VASP calculations at the r2SCAN+D3(BJ) level supplied the transverse speed of sound and longitudinal speed of sound of the 10 crystals that contain antimony collected here.

```
crystal             transverse speed of sound (km/s)  longitudinal speed of sound (km/s)
B2SbAs (P-4m2)                                  4.37                                6.83
Al4SbAs3 (P-43m)                                3.26                                5.71
Al4Ga2Sb3P3 (Pm)                                3.19                                5.57
Al3BSb2As2 (Amm2)                               3.20                                5.52
Al4Ga2Sb3As2P (Pm)                              3.00                                5.22
Al4Ga2Sb3As3 (Pm)                               2.92                                5.10
Ga3SbAsP (Imm2)                                 2.74                                4.87
In3SbAsP (Imm2)                                 2.25                                4.17
AlGaIn2Sb4 (Pmm2)                               2.25                                4.05
In3Sb2P (Imm2)                                  2.18                                3.98
```

Across the table, longitudinal speeds of sound run from 3.98 km/s for In3Sb2P to 6.83 km/s for B2SbAs. As a rule, though not without exceptions, the longitudinal speed of sound is higher where the transverse speed of sound is higher. The rule does not hold for every pair. Al3BSb2As2 has a higher transverse speed of sound than Al4Ga2Sb3P3 (3.20 km/s against 3.19 km/s), yet a lower longitudinal speed of sound (5.52 km/s against 5.57 km/s). Averaged over the 3 crystals that contain indium, the longitudinal speed of sound comes to 4.07 km/s. For the others it is 5.55 km/s. Calculations of this kind do not show whether all of these crystals can be made. Some of them exist only on paper.